# Transverse speed of sound, elastic constant C13, bulk modulus and mean nearest-neighbour distance of crystals that contain mercury from calculation

The table below collects the calculated transverse speed of sound, elastic constant C13, bulk modulus and mean nearest-neighbour distance of 8 crystals that contain mercury, obtained with PBEsol in SIESTA.

| crystal | structure | transverse speed of sound (km/s) | C13 (GPa) | bulk modulus (GPa) | mean nearest-neighbour distance (Å) |
|---|---|---|---|---|---|
| Hg2SnS3 | P-3m1 | 1.909 | 66 | 80.8 | 2.7608 |
| ZnHgS2 | P3m1 | 1.678 | 51 | 65.0 | 2.3749 |
| MgHgSe2 | P6_3mc | 1.506 | 35 | 48.6 | 2.6229 |
| Mg3Hg2Se5 | I-4m2 | 1.614 | 43 | 48.5 | 2.6200 |
| HgTe | P3_121 | 1.303 | 25 | 31.6 | 2.7948 |
| ZnHgSe2 | P3m1 | 1.283 | 43 | 56.4 | 2.5212 |
| HgTe | wurtzite | 1.379 | 34 | 48.2 | 2.8256 |
| MgHg2Te3 | P3m1 | 1.374 | 31 | 44.3 | 2.8145 |

Where the transverse speed of sound is higher, the elastic constant C13 is usually higher too. One exception is HgTe (wurtzite): its transverse speed of sound is higher than that of ZnHgSe2 (1.379 km/s against 1.283 km/s), yet its elastic constant C13, 34 GPa, is lower than that of ZnHgSe2, 43 GPa. Despite almost equal transverse speeds of sound, 1.303 km/s for HgTe (P3_121) and 1.283 km/s for ZnHgSe2, the two differ clearly in elastic constant C13: 25 GPa against 43 GPa.